# Calculated values for crystals of space group I4/mmm, densities of states near the Fermi level

This memo covers 17 crystals of space group I4/mmm. Their densities of states near the Fermi level come from PBE calculations run in VASP 6.6.1 and are given in the table that follows. Structural relaxation was done separately, with PBEsol, ahead of the calculations reported here. Note for newcomers: the mean atomic mass column comes from the chemical formula, not from the calculations.

| crystal | DOS within 0.2 eV of the Fermi level (states/eV per atom) | mean atomic mass (u) |
|---|---|---|
| Fe4Pt | 1.04 | 83.69 |
| Al2Mo | 0.92 | 49.97 |
| FeNi2 | 0.81 | 57.74 |
| ScCu2PS2 | 0.75 | 44.52 |
| W4N3 | 0.69 | 111.05 |
| Hf2Pd | 0.60 | 154.47 |
| Hf4N3 | 0.43 | 108.00 |
| Hf2Ti3N5 | 0.38 | 57.06 |
| Ga2PC2 | 0.36 | 38.89 |
| AgAuSn | 0.35 | 141.18 |
| V2O5 | 0.30 | 25.98 |
| ZrAgGe | 0.28 | 90.57 |
| BaAl4 | 0.27 | 49.05 |
| Zr3CN2 | 0.26 | 52.28 |
| SrAl4 | 0.25 | 39.11 |
| InPb4Te5 | 0.16 | 158.16 |
| Ga2BC2 | 0.15 | 34.86 |

Comparing the density of states near the Fermi level column with the mean atomic mass column, we find no clear pattern between the two. The highest density of states near the Fermi level in the table belongs to Fe4Pt, and the lowest density of states near the Fermi level belongs to Ga2BC2.